For 6 crystals that contain tellurium, the table gives formation energy and band gap. The values come from AM05 calculations that I run in VASP 6.6.1.

| crystal | formation energy (eV/atom) | band gap (eV) |
|---|---|---|
| GeTe2 (P4_12_12) | 0.0575 | 0.322 |
| GeBi2Te4 (I-4m2) | −0.0574 | 0.000 |
| SnBi2Te4 (I-4m2) | −0.1372 | 0.000 |
| PbBi2Te4 (I-4m2) | −0.1511 | 0.000 |
| GaCuTeS (Cc) | −0.3675 | 0.585 |
| Cd3Te2Se (P3m1) | −0.4552 | 0.309 |

I see no clear relation between the band gap and the formation energy in this table. Averaged over the crystals that contain bismuth, 3 in all, the band gap is 0.000 eV. For the rest it is 0.405 eV. AM05 usually gives band gaps smaller than the measured values.